Crystals that contain ruthenium: volume per atom, density and formation energy

Calculated values of volume per atom, density and formation energy for 15 crystals that contain ruthenium follow. Method: PBEsol, program: VASP. Mean atomic mass comes from the formula, not from the calculations.

<table>
<tr><th>crystal</th><th>volume per atom (Å³)</th><th>mean atomic mass (u)</th><th>density (g/cm³)</th><th>formation energy (eV/atom)</th></tr>
<tr><td>RhRu2 (Cmcm)</td><td>13.362</td><td>101.68</td><td>12.64</td><td>-0.010</td></tr>
<tr><td>PdRu3 (Imm2)</td><td>13.599</td><td>102.41</td><td>12.50</td><td>0.168</td></tr>
<tr><td>Ru5Mo3 (R32)</td><td>14.329</td><td>99.15</td><td>11.49</td><td>0.130</td></tr>
<tr><td>Ru2N (rutile)</td><td>11.307</td><td>72.05</td><td>10.58</td><td>0.310</td></tr>
<tr><td>Zn2Co2Ru2SiGe (P-4m2)</td><td>12.050</td><td>68.94</td><td>9.50</td><td>-0.281</td></tr>
<tr><td>Zn3Ru2 (P4_132)</td><td>13.999</td><td>79.66</td><td>9.45</td><td>-0.068</td></tr>
<tr><td>Al3Cu3Ru4 (C2/m)</td><td>12.825</td><td>67.59</td><td>8.75</td><td>-0.144</td></tr>
<tr><td>Al6CuRu5 (Cmmm)</td><td>13.180</td><td>60.90</td><td>7.67</td><td>-0.622</td></tr>
<tr><td>Sc3Rh2Ru (P-3m1)</td><td>16.039</td><td>73.63</td><td>7.62</td><td>-0.859</td></tr>
<tr><td>Al2CoRu (I4mm)</td><td>12.289</td><td>53.49</td><td>7.23</td><td>-0.633</td></tr>
<tr><td>Al6Ni3Rh2Ru (Pmm2)</td><td>12.514</td><td>53.74</td><td>7.13</td><td>-0.806</td></tr>
<tr><td>Ba2ScRuO6 (Fm-3m)</td><td>13.336</td><td>51.67</td><td>6.43</td><td>-2.574</td></tr>
<tr><td>V2CoRuSi2 (R-3m)</td><td>14.245</td><td>53.01</td><td>6.18</td><td>-0.142</td></tr>
<tr><td>TiCoRuSi6 (I4mm)</td><td>14.370</td><td>41.82</td><td>4.83</td><td>-0.427</td></tr>
<tr><td>TiNi2RuSi8 (P2/m)</td><td>14.123</td><td>40.92</td><td>4.81</td><td>-0.361</td></tr>
</table>

Crystals with a higher mean atomic mass mostly have a higher density as well. Compare Zn3Ru2 with Ru2N: mean atomic mass 79.66 u and 72.05 u, density 9.45 g/cm³ and 10.58 g/cm³. Here the higher mean atomic mass comes with the lower density. The heavier atoms of Zn3Ru2 do not make it denser than Ru2N. Each atom in Zn3Ru2 occupies 13.999 Å³, against 11.307 Å³ in Ru2N, and density is mean atomic mass over volume per atom.